This exercise uses 8 crystals that contain bismuth. Their static permittivity and elastic constant C12 come from calculations with PBE+D3(BJ) in VASP 6.6.1.

```
crystal          static relative permittivity  C12 (GPa)
BiBrO (P4/nmm)                             40         58
Bi2IBrO2 (P4mm)                            42         49
BiIO (P4/nmm)                              44         43
BiSbBr6 (R3)                               14         10
BiSbI3Cl3 (P3)                             17          9
BiF5 (I4/m)                                 7          8
BiSbI6 (R3)                                15          8
BiI3 (P-31m)                               14          8
```

Crystals with a higher static permittivity mostly have a higher elastic constant C12 as well. The trend has exceptions. One is BiIO. Its static permittivity is 44, above the 40 of BiBrO. But its elastic constant C12, 43 GPa, is lower than the 58 GPa of BiBrO. Now group the crystals. Those that contain oxygen number 3. Their elastic constant C12 averages 50 GPa, against 9 GPa for the others.